Crystals of space group P3m1 that contain nitrogen and their effective hole mass, effective electron mass and band gap

For 7 crystals of space group P3m1 that contain nitrogen, the effective hole mass, effective electron mass and band gap were obtained from RPBE calculations carried out with SIESTA 5.4.2, and the results are collected in the following table. The atomic positions and cell shapes had been optimized beforehand with PBE. The mean atomic mass is not a result of the calculations but follows directly from the chemical formula.

| crystal | hole mass (mₑ) | electron mass (mₑ) | mean atomic mass (u) | band gap (eV) |
|---|---|---|---|---|
| Al2GaIn3N6 | 0.410 | 0.11 | 46.0 | 0.527 |
| ZnSiN2 | 0.623 | 0.23 | 30.4 | 0.700 |
| Ga3InN4 | 0.386 | 0.11 | 47.5 | 0.724 |
| Y2Al3BN6 | 0.942 | 0.26 | 29.5 | 1.232 |
| Al3InN4 | 0.703 | 0.28 | 31.5 | 1.499 |
| Sc2Al3BN6 | 1.388 | 0.69 | 22.1 | 2.284 |
| Al3Ga2BN6 | 0.676 | 0.29 | 26.3 | 2.996 |

At the upper end of the range of effective hole masses stands Sc2Al3BN6 with 1.388 mₑ, and at the lower end Ga3InN4 with 0.386 mₑ. A larger effective hole mass is usually accompanied by a larger effective electron mass in this table. An exception is Y2Al3BN6 compared with Al3Ga2BN6. Its effective hole mass is larger: 0.942 mₑ versus 0.676 mₑ. Its effective electron mass is smaller: 0.26 mₑ versus 0.29 mₑ.